Sheets that contain bromine: electron affinity and layer spacing

This brief covers 12 sheets that contain bromine. Their electron affinity and layer spacing were calculated with rev-vdW-DF2, run in VASP.

| crystal | form | electron affinity (eV) | layer spacing (Å) |
|---|---|---|---|
| InBr | 3 layers | 3.34 | 6.18 |
| AlTlBr4 | 2 layers | 4.06 | 5.68 |
| AuBr | 4 layers | 4.07 | 6.35 |
| NbS2Br2 | 2 layers | 4.22 | 6.53 |
| CdBr2 | parallel, Br over Cd | 4.45 | 6.34 |
| PbBr2 | parallel, Br over Pb | 4.46 | 6.35 |
| BiBr3 | 2 layers | 4.46 | 6.46 |
| SnPbBr4 | 2 layers | 4.48 | 6.40 |
| Ge2PBr | 2 layers | 4.51 | 11.01 |
| CdNi2Br6 | 2 layers | 5.54 | 6.20 |
| CoBr2 | parallel, Br over a deeper Br | 5.99 | 6.09 |
| FeBr3 | 2 layers | 6.52 | 6.12 |

Sorting by layer spacing does not bring the electron affinity into any clear order. Values of layer spacing range from 5.68 Å for AlTlBr4 to 11.01 Å for Ge2PBr. A similar layer spacing does not mean a similar electron affinity. For InBr and FeBr3 the layer spacing is 6.18 Å and 6.12 Å, but the electron affinity is 3.34 eV and 6.52 eV.